Calculated static permittivity and maximum zone-centre phonon frequency without LO shift of crystals that contain aluminium

The table lists the static permittivity and maximum zone-centre phonon frequency without LO shift of 13 crystals that contain aluminium. All values were calculated with PBEsol in VASP.

| crystal | structure | static relative permittivity | max. phonon at Γ, no LO shift (cm⁻¹) |
|---|---|---|---|
| Al2O3 | Cmc2_1 | 6 | 1036.2 |
| AlB5N6 | P3m1 | 8 | 1245.0 |
| MgAl4CdO8 | F-43m | 9 | 808.8 |
| AlB4P4N | R3m | 10 | 892.9 |
| AlAgO2 | P6_3/mmc | 11 | 782.0 |
| Al4AsP3 | Cm | 11 | 430.2 |
| YAl2GaN4 | Pm | 11 | 731.2 |
| Al4InP5 | R3m | 11 | 465.1 |
| YAl2N3 | P3m1 | 12 | 773.2 |
| AlGa3P4 | Pmm2 | 12 | 441.9 |
| LiAlC | half-Heusler | 13 | 594.3 |
| AlGa3O6 | R3 | 14 | 686.6 |
| LaAlO3 | P3m1 | 24 | 710.2 |

In most cases, where the maximum zone-centre phonon frequency without LO shift is higher, the static permittivity is lower. The trend fails for LaAlO3 against Al4AsP3. Maximum zone-centre phonon frequency without LO shift: 710.2 cm⁻¹ and 430.2 cm⁻¹. Static permittivity: 24 and 11. The static permittivity of LaAlO3 is higher despite the higher maximum zone-centre phonon frequency without LO shift. Group 1: the 4 crystals that contain phosphorus, mean maximum zone-centre phonon frequency without LO shift 557.5 cm⁻¹. Group 2: all others, mean maximum zone-centre phonon frequency without LO shift 818.6 cm⁻¹. The maximum zone-centre phonon frequency without LO shift spans from 430.2 cm⁻¹ for Al4AsP3 to 1245.0 cm⁻¹ for AlB5N6.